### Comparison of volume per atom, minimum optical phonon frequency and maximum zone-centre phonon frequency without LO shift across crystals that contain lithium

For 9 crystals that contain lithium, the volume per atom, minimum optical phonon frequency and maximum zone-centre phonon frequency without LO shift were calculated with PET-OMAD-S in UPET 0.3.1. The results follow.

| crystal | structure | volume per atom (Å³) | min. optical phonon at Γ (cm⁻¹) | max. phonon at Γ, no LO shift (cm⁻¹) |
|---|---|---|---|---|
| LiAu2Sb2 | I4/mmm | 24.37 | −143.45 | 181.1 |
| LiCdAg2 | Heusler | 16.90 | 94.32 | 311.9 |
| LiAlAg2 | Heusler | 15.17 | 103.50 | 366.2 |
| LiPd2As | Heusler | 13.81 | 99.26 | 375.7 |
| Li3As | Fm-3m | 14.05 | 185.72 | 380.5 |
| LiBeSb | P6_3mc | 16.48 | 94.76 | 454.5 |
| Li2WGeO6 | R-3 | 9.54 | −111.95 | 888.1 |
| NaLiAsPN4 | I-4 | 11.03 | 168.27 | 932.0 |
| LiC6 | P6/mmm | 8.44 | 230.88 | 1399.5 |

No crystal in the table exceeds the volume per atom of LiAu2Sb2, which is 24.37 Å³. None falls below that of LiC6, which is 8.44 Å³. A larger volume per atom generally goes with a lower maximum zone-centre phonon frequency without LO shift. Compare LiBeSb and LiPd2As. The volume per atom is larger for LiBeSb (16.48 Å³) than for LiPd2As (13.81 Å³), while the maximum zone-centre phonon frequency without LO shift is higher for LiBeSb (454.5 cm⁻¹) than for LiPd2As (375.7 cm⁻¹). Negative entries in the table denote imaginary phonon frequencies. Their presence indicates that the structure is not stable in this form.